This section treats 6 sheets that contain sulfur. The table gives their ionisation energy, electron affinity and effective electron mass, each computed with revTPSS in VASP 6.6.1.

<table>
<tr><th>crystal</th><th>ionisation energy (eV)</th><th>electron affinity (eV)</th><th>electron mass (mₑ)</th></tr>
<tr><td>Pb8Se5S3</td><td>4.434</td><td>2.963</td><td>0.1</td></tr>
<tr><td>Pb2SeS</td><td>4.441</td><td>2.936</td><td>0.1</td></tr>
<tr><td>Ge2Bi2S5</td><td>5.881</td><td>5.176</td><td>0.2</td></tr>
<tr><td>Pb8SeS7</td><td>4.417</td><td>2.743</td><td>0.2</td></tr>
<tr><td>PbS</td><td>4.428</td><td>2.691</td><td>0.2</td></tr>
<tr><td>W2MoSe2S4</td><td>5.576</td><td>3.795</td><td>0.5</td></tr>
</table>

Ge2Bi2S5 shows the highest ionisation energy in the table (5.881 eV), while Pb8SeS7 shows the lowest (4.417 eV). As a rule, though not without exception, the crystals with the higher ionisation energy also show the larger electron affinity. Compare Pb2SeS with Pb8Se5S3. The ionisation energy of Pb2SeS is higher (4.441 eV against 4.434 eV), while its electron affinity is smaller (2.936 eV against 2.963 eV).